Densities of states near the Fermi level computed for crystals of space group P6_3/mmc

Table 1 gives calculated values of densities of states near the Fermi level for 7 crystals of space group P6_3/mmc. The calculations used PBEsol and were run in FLEUR MaX-R8.1. Before these calculations, all structures had been relaxed with r2SCAN. The mean atomic mass is not a calculated result. It follows directly from the chemical formula.

```
crystal  DOS within 0.2 eV of the Fermi level (states/eV per atom)  mean atomic mass (u)
Ti3Bi                                                        1.584                 88.15
MoP                                                          0.451                 63.46
CaCuAs                                                       0.144                 59.52
Hf2AlN                                                       0.349                 99.49
Mn3Ge                                                        1.184                 59.36
Ag3Pt                                                        0.297                129.67
MoC                                                          0.353                 53.98
```

Within this table, the mean atomic mass and the density of states near the Fermi level show no evident correlation. Across the table, the density of states near the Fermi level is highest for Ti3Bi and lowest for CaCuAs. The two values are 1.584 states/eV per atom and 0.144 states/eV per atom. With 59.52 u and 59.36 u, the mean atomic masses of CaCuAs and Mn3Ge are close. Their densities of states near the Fermi level of 0.144 states/eV per atom and 1.184 states/eV per atom are not.